**Crystals that contain scandium: effective electron mass and maximum zone-centre phonon frequency without LO shift**

Table contents: effective electron mass and maximum zone-centre phonon frequency without LO shift of 6 crystals that contain scandium, from revPBE calculations performed with SIESTA 5.4.2.

| crystal | electron mass (mₑ) | max. phonon at Γ, no LO shift (cm⁻¹) |
|---|---|---|
| Li2ScAlO4 (P-3m1) | 0.5 | 915.6 |
| ScAlAg2O4 (P-3m1) | 0.4 | 677.4 |
| ScAlGa2N4 (P-42m) | 0.3 | 673.6 |
| ScGaO3 (R32) | 0.4 | 616.6 |
| ScInN2 (P-4m2) | 0.3 | 560.8 |
| ScInN2 (R-3m) | 0.2 | 554.9 |

In most cases the maximum zone-centre phonon frequency without LO shift is higher where the effective electron mass is larger. ScGaO3 deviates from this trend: its effective electron mass (0.4 mₑ) exceeds that of ScAlGa2N4 (0.3 mₑ), yet its maximum zone-centre phonon frequency without LO shift (616.6 cm⁻¹) is lower than that of ScAlGa2N4 (673.6 cm⁻¹). Among the listed crystals, maximum zone-centre phonon frequency without LO shift is highest for Li2ScAlO4 (915.6 cm⁻¹) and lowest for ScInN2 (R-3m) (554.9 cm⁻¹). Such calculations give no indication of whether every crystal here can be made. Some are hypothetical.